### Computed mean nearest-neighbour distances for crystals that contain germanium

For 14 crystals that contain germanium, we calculated the mean nearest-neighbour distances with GFN1-xTB in tblite, and the results are collected in the table below. Only the mean atomic mass is derived from the formula, not from the calculations.

```
crystal           mean atomic mass (u)  mean nearest-neighbour distance (Å)
Si13Ge3 (Cm)                        36                                2.427
Si5Ge3 (R3m)                        45                                2.443
Co2Ni2Si3Ge (P1)                    49                                2.337
Ge5C3 (Amm2)                        50                                2.029
SiGe3 (P-3m1)                       61                                2.484
Si4Ge4PbC (R3m)                     62                                2.320
Ge12SnC3 (Pm)                       64                                2.217
TaSi3Ge4 (P-43m)                    69                                2.447
Si4Ge7Sn5 (P3m1)                    76                                2.510
SiGe3Sn2 (Cm)                       81                                2.493
Si2Ge5Sn2Pb (C2)                    86                                2.506
Ge2Sn (P3m1)                        88                                2.548
Ge2Sn (Imm2)                        88                                2.517
GeSn (Iba2)                         96                                2.512
```

- Across the table, mean nearest-neighbour distance and mean atomic mass broadly rise together.
- For Si5Ge3 and Ge12SnC3, the trend does not hold: the mean nearest-neighbour distance is 2.443 Å for Si5Ge3 and 2.217 Å for Ge12SnC3, whereas the mean atomic mass is 45 u and 64 u, respectively, so the mean atomic mass of Si5Ge3 is lower.
- Among the crystals listed, the largest mean nearest-neighbour distance is found for Ge2Sn (P3m1), at 2.548 Å, while Ge5C3 has the smallest, at 2.029 Å.
- Si13Ge3 and TaSi3Ge4 have nearly the same mean nearest-neighbour distance (2.427 Å and 2.447 Å) but clearly different mean atomic masses (36 u and 69 u).